Here are 14 crystals that contain potassium. The columns show band gap and mean nearest-neighbour distance. These are calculated values. The method is PBEsol, and the program is VASP 6.6.1. One column is not computed: the mean atomic mass. It is taken from the formula.

```
crystal       structure  band gap (eV)  mean nearest-neighbour distance (Å)  mean atomic mass (u)
KBa           CsCl type          0.000                                 4.39                 88.21
KNa2Sb          Heusler          0.775                                 3.33                 51.71
KSb2               C2/m          0.000                                 3.10                 94.21
K3Ag3As2           R-3m          1.053                                 2.87                 73.84
Rb2KTi3P3Br6      P-62m          0.000                                 2.63                 61.73
K2TiCl6          P2_1/c          2.171                                 2.52                 37.64
KSrHfBiO6      P4_2/mmc          0.584                                 2.23                 61.02
K5NaSb2O8            P2          1.873                                 2.21                 36.87
KLaZrSnO6         P-42c          3.097                                 2.17                 48.39
KSnO3              P4mm          0.000                                 2.15                 41.16
KLaTi2O6           Pmm2          1.821                                 2.09                 36.97
KLuMgH6            P3m1          1.302                                 2.01                 27.16
KLi2CuO2           I4mm          2.423                                 2.00                 24.75
KAsO2              Pbcm          3.675                                 1.98                 36.50
```

Averages help here. The 7 crystals that contain oxygen reach a mean band gap of 1.925 eV. The rest give a mean of 0.757 eV. Compare the band gap with the mean atomic mass. Crystals with a larger band gap mostly have a lower mean atomic mass. This is a tendency, not a rule. KLaZrSnO6 and KLuMgH6 break this trend. KLaZrSnO6 has the larger band gap of the two, 3.097 eV against 1.302 eV. Yet its mean atomic mass is higher: 48.39 u against 27.16 u. K3Ag3As2 and KSnO3 likewise go against the tendency. The band gap of K3Ag3As2 is 1.053 eV, and that of KSnO3 is 0.000 eV. The larger band gap belongs to K3Ag3As2. Even so, K3Ag3As2 has the higher mean atomic mass. Its value is 73.84 u, compared with 41.16 u for KSnO3.

With PBEsol, calculated band gaps tend to fall below measured values. Calculations like these leave one question open. Can each crystal actually be made? They do not say, and some crystals here are only predicted.